## Computed electron affinity, ionisation energy, surface energy and minimum direct gap across films with (11-20) faces that contain chlorine

Table of electron affinity, ionisation energy, surface energy and minimum direct gap, calculated with r2SCAN in the unnamed plane-wave code, covering 10 films with (11-20) faces that contain chlorine.

| crystal | crystal structure | film | electron affinity (eV) | ionisation energy (eV) | surface energy (J/m²) | minimum direct gap (eV) |
|---|---|---|---|---|---|---|
| Li2ClF(11-20) | P3m1 | 10.7 Å | 1.3 | 7.6 | 0.0 | 6.33 |
| CdHClO(11-20) | P6_3mc | 7.3 Å | 3.8 | 7.4 | 0.5 | 3.61 |
| CaClF(11-20) | P6_3/mmc | 7.9 Å | 1.2 | 7.3 | 0.6 | 6.16 |
| Ca2BrCl3(11-20) | P-6m2 | 4.7 Å | 1.6 | 7.0 | 0.1 | 5.39 |
| NaLiCl2(11-20) | R-3m | 7.5 Å | 1.3 | 6.9 | 0.3 | 5.59 |
| KClO3(11-20) | R3m | 8.6 Å | 0.8 | 6.7 | 0.2 | 5.89 |
| Li2HCl(11-20) | R-3m | 15.0 Å | 1.4 | 5.8 | 0.3 | 4.42 |
| Cd2PCl(11-20) | R3m | 8.6 Å | 4.2 | 5.5 | 0.2 | 1.32 |
| LiCuBrCl(11-20) | P3m1 | 7.8 Å | 2.6 | 5.4 | 0.1 | 2.78 |
| Li5NCl2(11-20) | R-3m | 3.6 Å | 1.6 | 3.1 | 0.4 | 1.46 |

Range of minimum direct gap: from 1.32 eV for Cd2PCl(11-20) up to 6.33 eV for Li2ClF(11-20). On the whole, crystals with a larger electron affinity have a smaller minimum direct gap, though not without exception. Against the trend, Li2ClF(11-20) has a minimum direct gap of 6.33 eV, larger than the 5.89 eV of KClO3(11-20), even though its electron affinity of 1.3 eV is larger than the 0.8 eV of KClO3(11-20).